For 12 nitrogen-doped crystals, the maximum gap near the Fermi level and change in volume per atom were calculated with PBE using VASP, and the results are collected below.

| crystal | crystal structure | defect | max. gap near the Fermi level (eV) | change in volume (%) |
|---|---|---|---|---|
| SiO2 | P3_121 | N-doped, cell of 27 atoms | 3.88 | 1.046 |
| La2Zr2O7 | Fd-3m | N-doped, cell of 44 atoms | 3.71 | 0.280 |
| ZrHf3O8 | Pmm2 | N-doped, cell of 24 atoms | 2.94 | 0.725 |
| Mg2C2S3O3 | C2 | N-doped, cell of 30 atoms | 2.12 | 1.205 |
| ZrHfTi2O8 | Pm | N-doped, cell of 24 atoms | 1.93 | 0.895 |
| SnSiO4 | P2_1 | N-doped, cell of 24 atoms | 1.74 | -3.244 |
| KLaTi2O6 | Amm2 | N-doped, cell of 30 atoms | 1.41 | 0.834 |
| MgZnO2 | P3m1 | N-doped, cell of 32 atoms | 1.36 | 0.676 |
| SiC | P6_3mc | N-doped, cell of 48 atoms | 1.33 | -0.415 |
| GeC | zinc blende | N-doped, cell of 32 atoms | 1.27 | -0.199 |
| Zn2SeS | P6_3mc | N-doped, cell of 32 atoms | 1.20 | -3.175 |
| Si4SnC5 | I-4m2 | N-doped, cell of 50 atoms | 1.06 | -0.493 |

Crystals with a larger maximum gap near the Fermi level tend to have a larger change in volume per atom as well. Compared with N-doped GeC, N-doped SnSiO4 has a larger maximum gap near the Fermi level (1.74 eV versus 1.27 eV) and yet a smaller change in volume per atom (-3.244 % versus -0.199 %). The change in volume per atom is largest for N-doped Mg2C2S3O3, at 1.205 %, and smallest for N-doped SnSiO4, at -3.244 %.